## Table of density and volume per atom for crystals of space group Pm

For 13 crystals of space group Pm, the density and volume per atom were computed with MACE-MPA-0 using MACE 0.3.16, and the results are given in the table.

| crystal | density (g/cm³) | volume per atom (Å³) |
|---|---|---|
| AlCd2AgTe4 | 5.25 | 34.39 |
| Hf3Ti2MoN6 | 10.39 | 10.81 |
| Ni2PtRuSi4 | 8.12 | 13.44 |
| AlGaIn2Sb4 | 5.13 | 32.92 |
| Al2Ga2As3P | 4.06 | 22.94 |
| AlCd2Cu | 7.04 | 18.61 |
| MgCd5Te6 | 5.13 | 36.50 |
| Si5Ge5C2 | 4.07 | 17.94 |
| W3MoSi6Ge2 | 9.55 | 13.93 |
| Ba2ZnCdSe2O2 | 5.49 | 24.29 |
| HfTiCN | 9.48 | 11.05 |
| Al2GaIn5N8 | 6.02 | 13.96 |
| Cd8Te5Se3 | 5.38 | 34.22 |

Across the table, the density is usually lower where the volume per atom is larger. Against this tendency, the density of AlCd2AgTe4 is higher than that of Al2Ga2As3P, 5.25 g/cm³ as opposed to 4.06 g/cm³, even though AlCd2AgTe4 has the larger volume per atom of the two (34.39 Å³ as opposed to 22.94 Å³).

Mean atomic mass explains why AlCd2AgTe4 is denser than Al2Ga2As3P even with a larger volume per atom. The average is 109 u for AlCd2AgTe4 and 56 u for Al2Ga2As3P. Although the volume per atom of W3MoSi6Ge2 (13.93 Å³) is close to that of Al2GaIn5N8 (13.96 Å³), the two crystals differ markedly in density, with 9.55 g/cm³ and 6.02 g/cm³.

Such calculations leave open whether all the crystals listed can be made, and some exist only as theoretical structures.